Crystals that contain tantalum: elastic constant C11 and Young's modulus

We calculated the elastic constant C11 and Young's modulus of 9 crystals that contain tantalum. The method was PET-OMAD-S, and the program was UPET.

| crystal | structure | C11 (GPa) | Young's modulus (GPa) |
|---|---|---|---|
| ZrTa2MoC2 | P3m1 | 382.33 | 206.97 |
| Ta3NbV2N6 | P321 | 476.71 | 420.55 |
| TaC | P6_3/mmc | 336.36 | 224.54 |
| TiTaAl5Mo | P4/mmm | 182.90 | 169.67 |
| TaAs | rock salt | 332.61 | 107.02 |
| TaRh3 | Cu3Au type | 416.71 | 382.21 |
| Ti3Ta3Cu2Ru4 | P-3m1 | 296.69 | 119.34 |
| TaCuRu2 | Heusler | 282.96 | 199.03 |
| TaCu3Se4 | P-43m | 73.33 | 53.63 |

Crystals with a higher Young's modulus tend to have a higher elastic constant C11. The trend is not strict. Compare TiTaAl5Mo with TaAs. The Young's modulus is 169.67 GPa for TiTaAl5Mo and 107.02 GPa for TaAs. The elastic constant C11, however, is 182.90 GPa for TiTaAl5Mo and 332.61 GPa for TaAs, so that of TiTaAl5Mo is lower.